This table shows the distance to the site's neighbours and substitution energy of 10 point defects in crystals that contain palladium. None of the values is measured: all were calculated in GPAW with r2SCAN.

```
crystal     crystal structure                      defect  mean distance to neighbours (Å)  substitution energy (eV)
Ga5Pd                  I4/mcm  Au-doped, cell of 24 atoms                            2.726                     1.310
Pd2Si            antifluorite  Au-doped, cell of 24 atoms                            2.527                     1.191
PdPtTe2Se2                 Pm   P-doped, cell of 24 atoms                            2.391                     0.483
CaPd2Si2               I4/mmm  Ge-doped, cell of 25 atoms                            2.516                     0.172
PdIrGe                 P4/nmm  Ga-doped, cell of 24 atoms                            2.504                     0.168
Y2NiPdBi2                 R3m  Au-doped, cell of 24 atoms                            2.942                     0.047
PdSe2                    Pa-3  Te-doped, cell of 24 atoms                            2.638                     0.020
Li2CdPd               Heusler  Sb-doped, cell of 32 atoms                            2.768                    -0.206
SrPd2Ge2               I4/mmm  La-doped, cell of 25 atoms                            3.414                    -0.669
SrPd2As2               I4/mmm  La-doped, cell of 25 atoms                            3.357                    -0.742
```

The distance to the site's neighbours ranges from 2.391 Å for P-doped PdPtTe2Se2 to 3.414 Å for La-doped SrPd2Ge2. Crystals with a higher substitution energy tend to have a smaller distance to the site's neighbours. The tendency is not without exceptions. Compare Au-doped Ga5Pd with Ga-doped PdIrGe: the substitution energy of Au-doped Ga5Pd, 1.310 eV, is higher than the 0.168 eV of Ga-doped PdIrGe, and yet the distance to the site's neighbours of Au-doped Ga5Pd, 2.726 Å, is larger than that of Ga-doped PdIrGe, 2.504 Å.

The defects are neutral, and their energies refer to atoms exchanged with the pure elements.